The table below lists the minimum direct gap, transverse speed of sound, volume per atom and bulk modulus of 14 crystals of three elements, and every value in it was calculated with PBEsol in GPAW 26.7.0.

```
crystal                    minimum direct gap (eV)  transverse speed of sound (km/s)  volume per atom (Å³)  bulk modulus (GPa)
PbAs2O6 (P-31m)                              2.589                               3.0                12.797              124.14
TiOsTe (half-Heusler)                        0.632                               2.5                18.852              176.06
Al3As2P (P3m1)                               2.089                               3.5                22.122               76.83
TiRuTe (half-Heusler)                        1.361                               2.7                18.514              163.11
Cs3AgO (P6_3/mmc)                            1.534                               0.9                38.585                8.07
GaB3As4 (Pmm2)                               0.313                               4.1                15.675              116.41
Na2MgSe2 (Ibam)                              2.086                               1.8                25.136               26.34
In3AsP2 (I-4m2)                              0.248                               2.5                26.167               64.14
Ca4Bi2O (I4/mmm)                             1.059                               2.4                25.879               49.21
Ca2TeSe (P4/mmm)                             1.434                               2.6                28.365               45.38
ZnCdF4 (Cmmm)                                2.862                               2.3                13.338              100.44
CdGeP2 (I-42d)                               0.802                               2.8                22.166               74.89
K4CdBi2 (R-3m)                               0.493                               1.2                45.495               11.99
BaTiO3 (cubic perovskite)                    1.886                               4.4                12.629              180.06
```

The bulk modulus and the transverse speed of sound generally go up together here: where the bulk modulus is higher, the transverse speed of sound is usually higher too. Not every pair follows the trend, however. TiOsTe has a higher bulk modulus than Al3As2P, with 176.06 GPa compared with 76.83 GPa, but its transverse speed of sound of 2.5 km/s is lower than the 3.5 km/s of Al3As2P. Averaged over the 4 crystals that contain arsenic, the transverse speed of sound is 3.3 km/s. For all the other crystals, the average is 2.4 km/s.